Calculated density of states near the Fermi level and transverse speed of sound for crystals of space group Pmm2

Below are density of states near the Fermi level and transverse speed of sound for 10 crystals of space group Pmm2. Every value comes from PBEsol calculations done in the unnamed plane-wave code.

| crystal | DOS within 0.2 eV of the Fermi level (states/eV per atom) | transverse speed of sound (km/s) |
|---|---|---|
| TaNbN2 | 0.1 | 4.54 |
| AlGa3Bi3As | 0.1 | 1.90 |
| TaWCN | 0.1 | 4.20 |
| NbWSiC | 0.4 | 3.06 |
| WMoSiC | 0.5 | 3.31 |
| VMoN2 | 0.5 | 5.53 |
| TaNbCN | 0.5 | 4.15 |
| CuIrMo2 | 0.7 | 2.99 |
| TiNbCN | 0.8 | 4.31 |
| TiTaCN | 0.8 | 3.66 |

Knowing the transverse speed of sound of a crystal here says little about its density of states near the Fermi level. Of all entries, VMoN2 comes out with the highest transverse speed of sound (5.53 km/s) and AlGa3Bi3As with the lowest transverse speed of sound (1.90 km/s).